### Overview of the formation energy and density of crystals that contain selenium

For 15 crystals that contain selenium, I calculated the formation energy and density with r2SCAN as implemented in VASP. The results are collected in the following table.

\begin{tabular}{lrrr}
\hline
crystal & structure & formation energy (eV/atom) & density (g/cm³) \\
\hline
BeAg2SnSe4 & I-42m & -0.4143 & 5.59 \\
In2Se3 & R-3m & -0.0463 & 6.22 \\
RbZn2AsSe & I-4m2 & -0.5502 & 4.32 \\
In2SnSe4 & I-4m2 & -0.4874 & 5.98 \\
Zn2Hg3Te4Se & Cm & -0.3513 & 7.02 \\
MgCd7Se8 & P3m1 & -0.8411 & 5.24 \\
CoNiSeS & P3m1 & -0.2630 & 6.87 \\
ZnHg2Se3 & P3m1 & -0.4119 & 7.14 \\
Mg3Zn3Se5O & R32 & -1.0967 & 4.36 \\
Ag3AsSe4 & I-42m & -0.1033 & 5.68 \\
YAgSe2 & P3m1 & -1.4260 & 5.58 \\
ZnCd3TeSe2S & Pm & -0.7155 & 5.39 \\
CdHgSn2Se2 & Pccm & -0.2356 & 7.27 \\
Y4As2Se3 & P-6m2 & -1.6884 & 4.92 \\
Cu3Se2 & P-42\_1m & -0.1988 & 6.67 \\
\hline
\end{tabular}

Looking at the densities and formation energies together, a higher density is mostly accompanied by a higher formation energy. For ZnHg2Se3 and Ag3AsSe4, the trend is reversed: ZnHg2Se3 has the higher density of the two (7.14 g/cm³ and 5.68 g/cm³), but the formation energy of ZnHg2Se3 (−0.4119 eV/atom) is lower than that of Ag3AsSe4 (−0.1033 eV/atom).